Using PET-OMAD-S in UPET, we calculated the formation energy and linear thermal expansion coefficient at 300 K of 9 crystals of three elements, and the results are listed below.

| crystal | structure | formation energy (eV/atom) | linear thermal expansion at 300 K (×10⁻⁶/K) |
|---|---|---|---|
| KAu3Se2 | P-3m1 | -0.3378 | 34.7 |
| Y3MgTl2 | P-3m1 | -0.4044 | 15.4 |
| SrAl2Si2 | P-3m1 | -0.3004 | 10.9 |
| Al2CuPt | P2/m | -0.4954 | 10.4 |
| HfTi3C4 | Pm-3m | -0.8940 | 7.0 |
| TiNbMo2 | Cmmm | -0.0743 | 6.8 |
| MgCd2Te3 | I-4m2 | -0.5260 | 6.4 |
| ZrHfN2 | P4/mmm | -1.9550 | 6.3 |
| HfTaC2 | R-3m | -0.9117 | 5.5 |

There is a general tendency for the formation energy to be higher in crystals whose linear thermal expansion coefficient at 300 K is larger. Exceptions exist. Take Y3MgTl2: its linear thermal expansion coefficient at 300 K, 15.4 ×10⁻⁶/K, is larger than that of TiNbMo2, 6.8 ×10⁻⁶/K. Yet its formation energy, -0.4044 eV/atom, is lower than that of TiNbMo2, -0.0743 eV/atom. The linear thermal expansion coefficient at 300 K of MgCd2Te3 is 6.4 ×10⁻⁶/K, almost the same as the 6.3 ×10⁻⁶/K of ZrHfN2. Their formation energy values are clearly apart, though, at -0.5260 eV/atom and -1.9550 eV/atom. At the top end of the linear thermal expansion coefficient at 300 K range sits KAu3Se2 with 34.7 ×10⁻⁶/K, and at the bottom end sits HfTaC2 with 5.5 ×10⁻⁶/K.